## Calculated Fermi velocity and density of states near the Fermi level for crystals of two elements

Each row is one of 10 crystals of two elements. The columns give Fermi velocity and density of states near the Fermi level. Every value was calculated with r2SCAN, using GPAW. These calculations start from structures relaxed with PBE+D3(BJ).

| crystal | structure | mean Fermi velocity (×10⁵ m/s) | DOS within 0.2 eV of the Fermi level (states/eV per atom) |
|---|---|---|---|
| HfTe2 | CdI2 type | 4.71 | 0.223 |
| InSe | zinc blende | 4.89 | 0.582 |
| NbSe2 | R3m | 2.62 | 0.846 |
| NbS2 | CdI2 type | 4.91 | 0.532 |
| NbTe2 | CdI2 type | 4.87 | 0.605 |
| GaSe | zinc blende | 4.22 | 0.733 |
| FeTe | P4/nmm | 4.33 | 0.543 |
| NbSe2 | CdI2 type | 5.27 | 0.522 |
| PtTe | R-3m | 8.56 | 0.458 |
| InSe | P6_3/mmc | 6.32 | 0.471 |

No crystal here exceeds PtTe in Fermi velocity, at 8.56 ×10⁵ m/s. None falls below NbSe2 (R3m), at 2.62 ×10⁵ m/s. The trend is negative. A higher density of states near the Fermi level usually comes with a lower Fermi velocity. NbS2 and HfTe2 form an exception. NbS2 has a higher density of states near the Fermi level (0.532 states/eV per atom against 0.223 states/eV per atom). Its Fermi velocity is higher all the same (4.91 ×10⁵ m/s against 4.71 ×10⁵ m/s). Along NbS2 4.91 ×10⁵ m/s, NbSe2 (CdI2 type) 5.27 ×10⁵ m/s, NbTe2 4.87 ×10⁵ m/s, one element moves down a group. The Fermi velocity neither rises nor falls all the way.